We computed elastic constant C11, elastic constant C13 and mean nearest-neighbour distance with PBE in VASP 6.6.1 for 18 crystals of four elements, and the table gives the results. The mean atomic mass in the table is not a calculated result: it follows directly from the chemical formula.

| crystal | C11 (GPa) | mean atomic mass (u) | C13 (GPa) | mean nearest-neighbour distance (Å) |
|---|---|---|---|---|
| AlGaAg2O4 (P-3m1) | 247 | 47 | 65 | 2.02 |
| ZnCd4TeSe4 (R3m) | 66 | 96 | 30 | 2.64 |
| Mg3Zn2CdO6 (P3m1) | 168 | 34 | 85 | 2.01 |
| GaIn2Sb2As (P3m1) | 76 | 103 | 22 | 2.70 |
| InBPN (P3m1) | 233 | 43 | 49 | 1.83 |
| CdHgTeS (P-4m2) | 67 | 118 | 36 | 2.68 |
| Zn2GeSnO6 (R3) | 321 | 42 | 109 | 1.97 |
| ZnHgTeS (P-4m2) | 76 | 106 | 39 | 2.56 |
| MgZnCd2O4 (P3m1) | 133 | 47 | 80 | 2.05 |
| AlIn2As2P (P3m1) | 107 | 73 | 31 | 2.54 |
| Si5GeSnC5 (R3) | 355 | 33 | 39 | 1.96 |
| Zr2NiPtSn2 (R3m) | 215 | 112 | 82 | 2.68 |
| LuInCu2O4 (P-3m1) | 178 | 60 | 91 | 1.94 |
| Zr2HfSnO8 (P-42m) | 307 | 51 | 167 | 2.07 |
| HfTiGe2O6 (P4/mmm) | 276 | 47 | 97 | 2.11 |
| LuAlGa2O6 (R3) | 325 | 44 | 94 | 1.96 |
| AlGa2As2P (I-4m2) | 133 | 58 | 47 | 2.44 |
| CdPb2Te2Se (P-3m1) | 68 | 143 | 33 | 3.09 |

Looking at the elastic constant C13, Zr2HfSnO8 sits at the top with 167 GPa, while GaIn2Sb2As is at the bottom with 22 GPa. On the whole, the elastic constant C11 follows the elastic constant C13: a crystal with a higher elastic constant C13 usually has a higher elastic constant C11.

Look at LuInCu2O4 and Si5GeSnC5 to see that the rule is not strict: LuInCu2O4 has a higher elastic constant C13 (91 GPa against 39 GPa), but a lower elastic constant C11 (178 GPa against 355 GPa). Among the crystals that contain oxygen, 8 in number, the mean elastic constant C13 is 98 GPa. For the other crystals it is 41 GPa.